For this table we calculated the net spin moments per atom of 18 crystals that contain manganese, using r2SCAN as implemented in VASP. The geometries going into these calculations come from a prior relaxation with PBE+U. Mean atomic masses are taken from the formulas and are not part of the calculated output.

| crystal | mean atomic mass (u) | net moment per atom (μB) |
|---|---|---|
| La3MnPbO8 (Cmcm) | 62 | 0.15 |
| Ba3Mn2O5F2 (I4/mmm) | 53 | 0.67 |
| Ba2LaMn4O8 (Cmmm) | 51 | 1.22 |
| MnAgSnO4 (Pmc2_1) | 49 | 0.00 |
| Ba3VMn2O9 (R-3m) | 48 | 0.47 |
| MgMnCd3O6 (R-3c) | 47 | 0.00 |
| Mn3TlF7 (Imma) | 46 | 0.00 |
| Ba2LiMn3O6 (Fmmm) | 45 | 0.83 |
| MnSnO3 (R-3) | 44 | 0.00 |
| CsMnMo2O8 (P-1) | 42 | 0.00 |
| MnAg2Sn2F14 (C2/m) | 41 | 0.25 |
| LiMn2SbO6 (P4mm) | 33 | 0.60 |
| KMnAsO4 (Pna2_1) | 33 | 0.00 |
| K5MnFe2O6 (I-42d) | 33 | 0.86 |
| Mn2OF3 (Imma) | 30 | 1.50 |
| KVMnO4 (Pnma) | 30 | 0.00 |
| KTiMnO4 (Pmc2_1) | 29 | 0.57 |
| K4Na2Mn2O7 (P2_1/c) | 28 | 0.00 |

Knowing the mean atomic mass of a crystal here tells you little about its net spin moment per atom.